### Films that contain germanium: minimum direct gap and ionisation energy

The table below lists the minimum direct gap and ionisation energy of 11 films that contain germanium. All values were calculated with PW91 in SIESTA 5.4.2. A separate method, PBE, was used to relax the crystal structures before these calculations were made.

```
crystal          crystal structure             film  minimum direct gap (eV)  ionisation energy (eV)
Ba6SiGeI4(010)                Fdd2           10.7 Å                    0.729                    2.04
Si4GeSn(010)                  Imm2  8.1 Å, H-capped                    0.925                    4.54
SiGe(110)              zinc blende  6.0 Å, H-capped                    1.638                    4.76
Si5Ge(11-20)                  P3m1  7.8 Å, H-capped                    1.263                    4.77
Si3Ge4Sn2C(010)                 Cm            3.9 Å                    0.812                    4.85
Ge2SnTe2Se(010)                 Cm            6.3 Å                    0.983                    4.86
Si2GeC(11-20)                  R3m            3.6 Å                    1.025                    4.88
SiGe2(100)                  Pmn2_1  4.0 Å, H-capped                    2.243                    5.05
GeSe2(010)                    Fdd2           10.1 Å                    1.072                    5.77
GeSnO4(010)                   Cmmm           13.3 Å                    0.729                    7.39
HfGeO4(100)                   Cmmm            9.9 Å                    0.417                    7.62
```

No clear tendency links the minimum direct gap to the ionisation energy in these results. Taking only the 7 crystals that contain silicon, the mean minimum direct gap comes out as 1.234 eV, compared with 0.800 eV for the remaining ones.